Here are the calculated band gaps for 10 crystals that contain mercury, obtained with M06-2X in VASP. These values rest on structures relaxed with r2SCAN. The mean atomic mass is not an output of the calculations but is fixed by the formula.

| crystal | mean atomic mass (u) | band gap (eV) |
|---|---|---|
| Hg3Se2S (P3m1) | 132 | 2.4 |
| Cu2HgSnTe4 (Fmm2) | 120 | 2.9 |
| Cu2HgSnTe4 (Ama2) | 120 | 2.8 |
| Mg2ZnHgTeS3 (Cm) | 67 | 4.5 |
| Mg2ZnHgS4 (I-42m) | 55 | 5.2 |
| Cu2HgSnTe4 (Aem2) | 120 | 2.9 |
| Cu2HgSnTe4 (C2) | 120 | 2.8 |
| Mg2ZnHgTe3S (Cm) | 91 | 4.1 |
| Mg2ZnHgTe2S2 (Fmm2) | 79 | 3.9 |
| Mg2ZnHgTe4 (I-42m) | 103 | 4.1 |

The mean atomic mass and the band gap mostly run opposite: where the mean atomic mass is higher, the band gap tends to be smaller. Mg2ZnHgTe4 and Mg2ZnHgTe2S2 go against this. The mean atomic mass of Mg2ZnHgTe4 is higher (103 u against 79 u), but its band gap is larger (4.1 eV against 3.9 eV). The 5 crystals that contain zinc have a mean band gap of 4.4 eV. For the others the mean is 2.8 eV.